# Table of elastic constant C33, shear modulus and volume per atom for crystals of three elements

The table lists the elastic constant C33, shear modulus and volume per atom of 10 crystals of three elements, all calculated with MACE-MPA-0 in MACE 0.3.16.

```
crystal            C33 (GPa)  shear modulus (GPa)  volume per atom (Å³)
Ba2HfTe4 (I4/mmm)      75.97                17.57                38.591
Cd7Se5S2 (R-3m)        95.58                27.20                22.851
GaBP2 (P-4m2)         179.74                50.26                15.577
LiMgPt4 (P-6)         229.19                50.71                15.192
NiPdGe (P3m1)         110.86                24.52                14.314
Mn3MoGe4 (R3)         183.66                67.30                14.197
CoCuSi4 (R-3m)        159.18                25.85                13.809
Fe2NiPt (I4/mmm)      274.67                78.00                12.806
ZrMoN2 (P6_3/mmc)     560.51               131.91                11.141
TiNbN2 (P4/mmm)       578.65               111.12                10.281
```

The highest elastic constant C33 in the table, 578.65 GPa, was found for TiNbN2. The lowest, 75.97 GPa, was found for Ba2HfTe4. Crystals with a higher shear modulus mostly had a higher elastic constant C33 as well. The tendency did not hold for Cd7Se5S2 and NiPdGe. Cd7Se5S2 had a shear modulus of 27.20 GPa and an elastic constant C33 of 95.58 GPa, while NiPdGe had 24.52 GPa and 110.86 GPa, so the higher shear modulus came with the lower elastic constant C33.